For 8 crystals that contain indium I ran PET-OMAD-S calculations in UPET 0.3.1. The table gives the resulting bulk modulus and Young's modulus.

```
crystal             bulk modulus (GPa)  Young's modulus (GPa)
Ga3In5Sb5P3 (Pm)                    51                     59
AlInSbP (Pmm2)                      58                     67
Al3InSb4 (P-4m2)                    49                     67
In3AsPN (P3m1)                      72                     73
AlGaIn4As5P (Cm)                    60                     75
Al2GaIn2As3P2 (Pm)                  65                     83
Y2AlInN4 (P3m1)                    124                     83
Sr2VInO6 (P4/mmm)                  149                    181
```

The bulk modulus is highest for Sr2VInO6, with 149 GPa, and lowest for Al3InSb4, with 49 GPa. The Young's modulus and the bulk modulus tend to rise together in this table.

Al3InSb4 and Ga3In5Sb5P3 go against this. Al3InSb4 has the higher Young's modulus (67 GPa against 59 GPa), yet its bulk modulus is lower: 49 GPa against 51 GPa. Averaged over the 5 crystals that contain phosphorus, the bulk modulus is 61 GPa. For the others it is 107 GPa.